### Ionisation energy, band gap and electron affinity of films with (11-20) faces

The table below lists the ionisation energy, band gap and electron affinity of 12 films with (11-20) faces, calculated with PBE0@PBE in GPAW 26.7.0. Structural relaxation was done separately with PBE, and the relaxed structures were used as input.

```
crystal           crystal structure    film  ionisation energy (eV)  band gap (eV)  electron affinity (eV)
Al2SbAs(11-20)                  R3m   6.3 Å                   5.735            1.2                   4.502
AlInAs2(11-20)                  R3m   6.3 Å                   5.859            1.7                   4.196
AlH3(11-20)                    R-3c  11.2 Å                   7.658            3.5                   4.177
Al2SbP(11-20)                   R3m  12.4 Å                   5.560            1.8                   3.729
Cd3Te2Se(11-20)                P3m1   9.2 Å                   6.296            2.6                   3.646
ZnCd2SeS2(11-20)               P3m1   6.2 Å                   6.887            3.4                   3.505
ZnCdSe2(11-20)                 P3m1   6.3 Å                   6.885            3.4                   3.449
AlAs(11-20)                wurtzite  16.2 Å                   6.078            2.8                   3.237
MgZnTe2(11-20)                 P3m1  11.2 Å                   6.418            3.5                   2.954
MgSiN2(11-20)                  P3m1   7.8 Å                   6.113            3.7                   2.403
Li2ZnCdP2(11-20)                R3m   4.2 Å                   5.043            2.8                   2.229
BN(11-20)                  wurtzite  12.8 Å                   7.920            6.2                   1.749
```

Where a crystal has a larger band gap than another, its electron affinity is in most cases smaller. A counterexample is given by AlH3(11-20) and AlAs(11-20). Although AlH3(11-20) has the larger band gap (3.5 eV against 2.8 eV), a larger electron affinity is obtained for it (4.177 eV against 3.237 eV). A mean electron affinity of 3.968 eV is obtained for the 5 crystals that contain aluminium, compared with 2.848 eV for the others.